**Comparison of crystals that contain oxygen by Young's modulus and bulk modulus**

The 11 crystals that contain oxygen in the table were treated with MACE-MPA-0 in MACE, and their Young's modulus and bulk modulus are given as calculated.

| crystal | structure | Young's modulus (GPa) | bulk modulus (GPa) |
|---|---|---|---|
| Mg3ZnCd4O8 | P1 | 81.7 | 99.42 |
| Zn2SnO4 | Pbam | 151.6 | 148.60 |
| LiInO2 | P-6m2 | 107.7 | 118.00 |
| NbFeO4 | Cmmm | 225.0 | 197.06 |
| Y4TeSeO4 | Cmmm | 63.2 | 71.16 |
| MgO | rock salt | 272.6 | 147.76 |
| YAl4In3O12 | R3 | 214.2 | 181.61 |
| Na3LiAl4O8 | C2 | 108.2 | 78.30 |
| La2O3 | P-3m1 | 90.8 | 106.41 |
| Lu4AlGa3O12 | R3 | 195.8 | 179.31 |
| BaTeO4 | I4_1/a | 64.2 | 57.36 |

- The lowest Young's modulus, 63.2 GPa, belongs to Y4TeSeO4, and the highest, 272.6 GPa, to MgO.
- Crystals with a higher Young's modulus tend to have a higher bulk modulus as well.
- One departure from this trend concerns MgO and YAl4In3O12. Although the Young's modulus of MgO is higher (272.6 GPa versus 214.2 GPa), its bulk modulus is lower (147.76 GPa versus 181.61 GPa).